Each row holds one of 9 point defects in crystals that contain cadmium, with its maximum shift of a host atom and maximum gap near the Fermi level as calculated by PBE in VASP.

| crystal | crystal structure | defect | max. shift of a host atom (Å) | max. gap near the Fermi level (eV) |
|---|---|---|---|---|
| ZnIn4CdO8 | F-43m | O vacancy (next to 3 In and 1 Zn), cell of 27 atoms | 0.50 | 0.21 |
| In2CdO4 | spinel | H interstitial, cell of 29 atoms | 0.42 | 0.72 |
| Mg3Cd3Te2SeS3 | P31m | Te-on-S antisite, cell of 36 atoms | 0.31 | 1.13 |
| Mg2Cd3O5 | C2/m | Mg vacancy, cell of 29 atoms | 0.30 | 0.72 |
| ZnCdSn2O6 | R3 | Cd vacancy, cell of 39 atoms | 0.21 | 1.22 |
| AlInCdTe4 | I-4 | Al-on-In antisite, cell of 35 atoms | 0.18 | 1.32 |
| Zn2CdTe3 | P3m1 | Cd-on-Te antisite (next to 1 Cd and 3 Zn), cell of 24 atoms | 0.15 | 0.39 |
| Cs2CdFeC6N6 | Fm-3m | Cs vacancy, cell of 31 atoms | 0.11 | 3.75 |
| Na6CdCl8 | Fm-3m | Na vacancy, cell of 29 atoms | 0.10 | 4.16 |

In most cases, a crystal whose maximum gap near the Fermi level is larger has a smaller maximum shift of a host atom. The Te-on-S antisite in Mg3Cd3Te2SeS3 breaks the pattern relative to the Cd-on-Te antisite in Zn2CdTe3. Its maximum gap near the Fermi level is larger (1.13 eV against 0.39 eV), while its maximum shift of a host atom is larger (0.31 Å against 0.15 Å). The O vacancy in ZnIn4CdO8 shows the smallest maximum gap near the Fermi level (0.21 eV), while the Na vacancy in Na6CdCl8 shows the largest (4.16 eV).